Calculations with PBEsol+D3(BJ) in GPAW 26.7.0 give the band gaps of 9 crystals that contain carbon, collected in the table. Prior relaxation of the structures used r2SCAN+D3(BJ). The mean atomic mass is not a calculated result but follows from the chemical formula.

| crystal | structure | band gap (eV) | mean atomic mass (u) |
|---|---|---|---|
| SiAs2C | Pmn2_1 | 0.00 | 47 |
| SiP2C | Pmn2_1 | 0.00 | 26 |
| GeC | NiAs type | 0.00 | 42 |
| H13C14S2N2 | P-1 | 0.82 | 9 |
| H2C3S2 | P2_1/c | 1.26 | 15 |
| SiCN2 | Pmn2_1 | 1.52 | 17 |
| H3SeC4 | P2_1/c | 2.35 | 16 |
| H4C5 | P2_1/c | 2.98 | 7 |
| H4CSN2 | Pnma | 3.22 | 10 |

The 5 crystals that contain hydrogen have a mean band gap of 2.13 eV, the others one of 0.38 eV. In most cases, the band gap is smaller where the mean atomic mass is higher. Compared with H13C14S2N2, H3SeC4 has a higher mean atomic mass, 16 u against 9 u, and nevertheless a larger band gap, 2.35 eV against 0.82 eV.